Calculated work function and density of states near the Fermi level for films with (100) faces

Below you'll find work function and density of states near the Fermi level for 20 films with (100) faces. These are calculated values. I used SIESTA 5.4.2 with RPBE. The structures were relaxed with PBE before these calculations.

```
crystal           crystal structure                    film  work function (eV)  DOS within 0.2 eV of the Fermi level (states/eV per atom)
TaV(100)                     P2_1/m                  11.0 Å               3.076                                                        1.6
Rh5Ir(100)                     C2/m                  19.9 Å               4.741                                                        1.4
IrRu2(100)                     Immm                   5.4 Å               4.247                                                        1.3
FeCoNi(100)                    Imm2                   4.9 Å               3.759                                                        1.2
V2CoRuSi2(100)               Pmn2_1                   5.5 Å               4.332                                                        1.1
HfCoNiSi2(100)                I-4m2                   5.6 Å               4.218                                                        1.0
Ni2CuSn(100)                   Ama2                   6.5 Å               4.357                                                        0.7
Ta5Si2As3(100)                    –  9 Å, Si at the surface               4.211                                                        0.7
TaNbAsP(100)                   Imm2                   8.4 Å               4.239                                                        0.7
CaMnSi(100)                  P4/nmm                   7.9 Å               2.600                                                        0.6
YNi2B2C(100)                 I4/mmm                   3.5 Å               3.824                                                        0.6
SiSn(100)                     I-4m2                  13.4 Å               3.949                                                        0.5
W4BO(100)                     I-4m2                   8.7 Å               4.183                                                        0.5
NbWO4(100)                    I-4m2                   6.0 Å               3.899                                                        0.5
Nb2CN(100)                     C2/m                   6.7 Å               2.945                                                        0.5
HfSi(100)                      Pnma                   6.9 Å               2.291                                                        0.4
Ta2Pt6Si3Ge(100)                  –  8 Å, Ta at the surface               4.474                                                        0.4
NbVO4(100)                  P-42_1m                   9.4 Å               5.191                                                        0.4
Hf3TiNb2N6(100)                C2/m                  20.0 Å               2.143                                                        0.4
PtSi(100)                      Pnma                   8.5 Å               4.762                                                        0.4
```

There is no clear trend between work function and density of states near the Fermi level in these crystals. Of all these crystals, NbVO4(100) has the largest work function and Hf3TiNb2N6(100) the smallest. The values are 5.191 eV and 2.143 eV.